**Crystals that contain magnesium, calculated mean nearest-neighbour distance and density**

Calculated values (SevenNet-l3i5, SevenNet) of the mean nearest-neighbour distance and density are listed for 13 crystals that contain magnesium.

| crystal | mean nearest-neighbour distance (Å) | density (g/cm³) |
|---|---|---|
| Mg14SiSb (Amm2) | 3.0809 | 2.3 |
| MgRuSn4 (I4/mcm) | 2.8607 | 7.5 |
| Mg3As2 (P-3m1) | 2.6862 | 3.4 |
| Na4Mg2SeS3 (Pmm2) | 2.6701 | 2.0 |
| Mg2Co (P6_222) | 2.6325 | 3.5 |
| Mg3CdS4 (P-6m2) | 2.5071 | 2.9 |
| Mg4Cr4P4BrCl3 (Imm2) | 2.4475 | 2.7 |
| MgZn2CdS4 (P3m1) | 2.4000 | 3.7 |
| MgZnSi2P4 (P2_1) | 2.3075 | 2.7 |
| MgZn3Cd2O6 (Cm) | 2.0268 | 5.4 |
| MgCr2O4 (Cmcm) | 2.0136 | 4.6 |
| MgO (Pm-3n) | 1.9947 | 2.2 |
| Mg2Ge5SnO8 (Pm) | 1.9816 | 4.9 |

Density and mean nearest-neighbour distance appear unrelated in these data.